Computed values of lattice parameter a, minimum optical phonon frequency and density across crystals with the wurtzite structure

This section reports calculated lattice parameter a, minimum optical phonon frequency and density for 9 crystals with the wurtzite structure. All values were obtained with PBE as implemented in GPAW 26.7.0.

| crystal | a (Å) | min. optical phonon at Γ (cm⁻¹) | density (g/cm³) |
|---|---|---|---|
| HgTe | 4.695 | 19.3 | 7.409 |
| CdTe | 4.658 | 28.7 | 5.552 |
| MgTe | 4.606 | 39.6 | 3.663 |
| GaSb | 4.378 | 38.1 | 5.307 |
| ZnTe | 4.348 | 40.8 | 5.472 |
| HgS | 4.249 | 25.4 | 7.128 |
| MgS | 4.053 | 89.2 | 2.028 |
| InN | 3.573 | 84.7 | 6.699 |
| CuF | 2.865 | -61.7 | 5.637 |

The minimum optical phonon frequency and the lattice parameter a do not appear to be related in any systematic way here. The lattice parameter a ranges from 2.865 Å for CuF to 4.695 Å for HgTe. A negative value among the phonon frequencies stands for an imaginary frequency. It follows that the structure is unstable in the form in which it was calculated.